# Ionisation energy, electron affinity and minimum direct gap of films that contain indium: calculated values

Listed below are 10 films that contain indium with their ionisation energy, electron affinity and minimum direct gap. These are calculated values, obtained with LDA in GPAW. Before these calculations, the structures were relaxed with PBE.

| crystal | crystal structure | film | ionisation energy (eV) | electron affinity (eV) | minimum direct gap (eV) |
|---|---|---|---|---|---|
| InAlN2(11-20) | R3m | 10.0 Å | 5.507 | 4.7 | 0.9 |
| Ga2In2AsPN2(11-20) | – | 7 Å, P at the surface | 4.851 | 4.6 | 0.5 |
| AlInS3(10-10) | R-3 | 7.3 Å | 6.555 | 5.2 | 1.3 |
| AlGaInAs3(11-20) | P3m1 | 8.3 Å | 5.193 | 4.1 | 1.1 |
| InTe(101) | I4/mcm | 5.5 Å | 4.765 | 4.4 | 0.3 |
| In2B2SbP3(11-20) | – | 7 Å, Sb at the surface | 4.849 | 4.5 | 0.6 |
| In2BiSb(11-20) | – | 7 Å, Bi at the surface | 4.633 | 4.5 | 0.2 |
| InAuAsCl(100) | Pmn2_1 | 8.1 Å | 5.773 | 5.2 | 0.8 |
| AlInP2(11-20) | R3m | 6.1 Å | 5.521 | 5.0 | 0.6 |
| GaInSb2(11-20) | R3m | 9.1 Å | 4.655 | 4.1 | 0.7 |

At 1.3 eV, the minimum direct gap of AlInS3(10-10) is the largest in the table. That of In2BiSb(11-20), at 0.2 eV, is the smallest. Crystals with a higher ionisation energy tend, on the whole, to have a larger minimum direct gap as well. An exception can be seen in Ga2In2AsPN2(11-20), whose ionisation energy (4.851 eV) is higher than that of GaInSb2(11-20) (4.655 eV), while its minimum direct gap (0.5 eV) is smaller than that of GaInSb2(11-20) (0.7 eV). Although the ionisation energy of In2BiSb(11-20) and that of GaInSb2(11-20) are almost equal, at 4.633 eV and 4.655 eV, their minimum direct gap differs clearly: 0.2 eV against 0.7 eV.